**Computed formation energy and lattice parameter a across crystals of space group Pmmm**

The table lists formation energy and lattice parameter a for 10 crystals of space group Pmmm, calculated with revTPSS in VASP 6.6.1. The formula alone fixes the mean atomic mass, so no calculation enters that column.

| crystal | formation energy (eV/atom) | a (Å) | mean atomic mass (u) |
|---|---|---|---|
| TiSiO4 | -2.783 | 2.81 | 23 |
| TiSi2SnO8 | -2.357 | 2.88 | 29 |
| SnSiO4 | -1.962 | 2.97 | 35 |
| ZrTiSiGe | -0.628 | 3.81 | 60 |
| ZrTi2VSi4 | -0.565 | 3.59 | 44 |
| Ti2NbVSi4 | -0.550 | 3.50 | 44 |
| Ti2TaVSi4 | -0.521 | 3.50 | 55 |
| Ti2VMoSi4 | -0.498 | 3.42 | 44 |
| ZrTaSiGe | -0.448 | 3.75 | 93 |
| Ti2VWSi4 | -0.438 | 3.42 | 55 |

Sorting by formation energy roughly sorts by mean atomic mass too: the higher the formation energy, the higher the mean atomic mass, on the whole. Not every pair follows the rule. The formation energy of Ti2VMoSi4 is higher than that of ZrTiSiGe, -0.498 eV/atom against -0.628 eV/atom, yet its mean atomic mass, 44 u, is lower than that of ZrTiSiGe, 60 u. The formation energy ranges from -2.783 eV/atom for TiSiO4 to -0.438 eV/atom for Ti2VWSi4.